I computed the elastic constant C12 and transverse speed of sound for 8 elemental crystals with Tersoff, using LAMMPS 22 Jul 2025, and collect the results in the following table.

| crystal | structure | C12 (GPa) | transverse speed of sound (km/s) |
|---|---|---|---|
| Ge | P4_32_12 | 36.9 | 1.99 |
| Ge | I4/mmm | 43.3 | 2.90 |
| Ge | diamond | 44.6 | 3.30 |
| Ge | P6_3/mmc | 39.4 | 3.30 |
| Si | R-3 | 66.1 | 3.95 |
| Si | I4/mmm | 55.0 | 4.22 |
| C | R-3 | 123.6 | 9.84 |
| C | diamond | 125.2 | 12.75 |

The transverse speed of sound is highest for C (diamond), with 12.75 km/s, and lowest for Ge (P4_32_12), with 1.99 km/s. In most cases, the crystal with the higher elastic constant C12 also has the higher transverse speed of sound. One counterexample is Ge (I4/mmm) compared with Ge (P6_3/mmc). Its elastic constant C12 is higher (43.3 GPa versus 39.4 GPa), while its transverse speed of sound is lower (2.90 km/s versus 3.30 km/s). Split into two groups, the table gives a mean transverse speed of sound of 2.87 km/s for the 4 crystals that contain germanium and 7.69 km/s for all others.